# Table of substitution energy and maximum gap near the Fermi level for lead-doped crystals that contain oxygen

The following data cover 8 lead-doped crystals that contain oxygen. Their substitution energy and maximum gap near the Fermi level were calculated with PBE, using GPAW.

| crystal | crystal structure | defect | substitution energy (eV) | max. gap near the Fermi level (eV) |
|---|---|---|---|---|
| TiFeO3 | R3c | Pb-doped, cell of 40 atoms | 5.835 | 0.68 |
| AlInCu2O4 | C2/m | Pb-doped, cell of 32 atoms | 5.353 | 1.16 |
| SrTiO3 | cubic perovskite | Pb-doped, cell of 35 atoms | 4.322 | 1.87 |
| In2Ge2O7 | Fd-3m | Pb-doped, cell of 44 atoms | 2.037 | 0.60 |
| In2O3 | R-3c | Pb-doped, cell of 30 atoms | 1.953 | 0.41 |
| Fe2BiSbO6 | R3 | Pb-doped, cell of 40 atoms | 1.554 | 0.51 |
| ScFeBi2O6 | R3 | Pb-doped, cell of 30 atoms | 0.778 | 0.41 |
| ScBiTeO2 | I4mm | Pb-doped, cell of 25 atoms | −0.189 | 0.60 |

The values of substitution energy span the interval between Pb-doped ScBiTeO2, with −0.189 eV, and Pb-doped TiFeO3, with 5.835 eV. On the whole, a higher substitution energy goes with a larger maximum gap near the Fermi level. Compare Pb-doped In2O3 with Pb-doped ScBiTeO2: the substitution energy is 1.953 eV for Pb-doped In2O3 and −0.189 eV for Pb-doped ScBiTeO2, so higher for Pb-doped In2O3, whereas the maximum gap near the Fermi level of Pb-doped In2O3, 0.41 eV, is smaller than that of Pb-doped ScBiTeO2, 0.60 eV. Averaged over the 3 crystals that contain bismuth, the substitution energy is 0.714 eV. For the others the mean is 3.900 eV. Each defect is neutral. Its energy is given for exchange of atoms with the pure elements.